In this experiment 18 crystals of three elements were calculated with LDA in CP2K 2026.2, and their mean nearest-neighbour distance and band gap are set out below. Unlike the other quantities, the mean atomic mass requires no calculation beyond the formula. With LDA, calculated band gaps generally fall short of those found by measurement.

\begin{tabular}{lrrrr}
\hline
crystal & structure & mean nearest-neighbour distance (Å) & band gap (eV) & mean atomic mass (u) \\
\hline
CdSiSb2 & P3m1 & 2.6044 & 0.0 & 96 \\
InCuO2 & P4mm & 2.0527 & 0.0 & 53 \\
YSc4N5 & R-3m & 2.2459 & 0.0 & 34 \\
InTlS2 & R-3m & 2.7481 & 0.2 & 96 \\
AlIn3P4 & Amm2 & 2.4376 & 1.0 & 62 \\
Ga2InSb3 & P3m1 & 2.6500 & 0.0 & 103 \\
Ti4C3N & Pm-3m & 2.1169 & 0.0 & 30 \\
Mo2SiP & P-6m2 & 2.4346 & 0.0 & 63 \\
Zr4P4C & I4/mmm & 2.4205 & 0.0 & 56 \\
MoSeS & P6\_3mc & 2.4287 & 0.6 & 69 \\
ZnTeCl & Pmma & 2.3484 & 0.0 & 76 \\
Ga4SeS3 & Cm & 2.3322 & 1.2 & 57 \\
Mg2Sn3O8 & C2/m & 2.0237 & 2.4 & 41 \\
InAlN2 & Pmma & 1.8464 & 0.8 & 42 \\
Mg3PbO4 & I4mm & 2.0215 & 2.4 & 43 \\
BSbN2 & P-3m1 & 1.8293 & 1.4 & 40 \\
Si12Ge3Sn & R3m & 2.3550 & 0.0 & 42 \\
Zn5Se2S3 & Cm & 2.3223 & 1.5 & 58 \\
\hline
\end{tabular}

No crystal in the table exceeds InTlS2 in mean nearest-neighbour distance (2.7481 Å), and none falls below BSbN2 (1.8293 Å). On the whole, the mean atomic mass is higher where the mean nearest-neighbour distance is larger. YSc4N5 and Mg3PbO4 do not fit the pattern. With 2.2459 Å, YSc4N5 has a larger mean nearest-neighbour distance than Mg3PbO4 with 2.0215 Å, yet the mean atomic mass of YSc4N5 (34 u) is lower than that of Mg3PbO4 (43 u). A further exception is Ti4C3N: its mean nearest-neighbour distance of 2.1169 Å is larger than the 1.8464 Å of InAlN2, yet its mean atomic mass of 30 u is lower than the 42 u of InAlN2. ZnTeCl and Si12Ge3Sn are close in mean nearest-neighbour distance, at 2.3484 Å and 2.3550 Å, yet distinctly apart in mean atomic mass, at 76 u and 42 u.